Calculations with r2SCAN in GPAW 26.7.0 provide the defect formation energy and gap between filled and empty levels of the 10 point defects in crystals that contain palladium shown in the table below.

| crystal | crystal structure | defect | defect formation energy (eV) | gap between filled and empty levels (eV) |
|---|---|---|---|---|
| CsRbPdCl6 | F-43m | Cl vacancy, cell of 35 atoms | 1.153 | 0.827 |
| Ti4PdPt3Ge4 | P-43m | Pt vacancy, cell of 23 atoms | 3.380 | 0.553 |
| PdPt3S4 | Fmmm | Pd-on-Pt antisite (site 2 of 2), cell of 24 atoms | 0.183 | 0.324 |
| Sr2PdO3 | Immm | Pd interstitial, cell of 31 atoms | 3.621 | 0.227 |
| HfPdSn | half-Heusler | Pd vacancy, cell of 23 atoms | 2.975 | 0.082 |
| PdS | P4_2/m | Pd vacancy (site 2 of 3), cell of 31 atoms | 2.639 | 0.000 |
| K2PdCl4 | P4/mmm | Pd vacancy, cell of 27 atoms | 3.939 | 0.000 |
| Ag2PdO2 | Immm | Pd vacancy, cell of 34 atoms | 1.660 | 0.000 |
| HfPdSi | Pnma | Pd-on-Si antisite, cell of 24 atoms | 1.992 | 0.000 |
| PdO | P4_2/mmc | H interstitial, cell of 33 atoms | 0.366 | 0.000 |

No clear relation between the defect formation energy and the gap between filled and empty levels is evident in this table. These defects are neutral. In each case the energy is for atoms exchanged with the pure elements.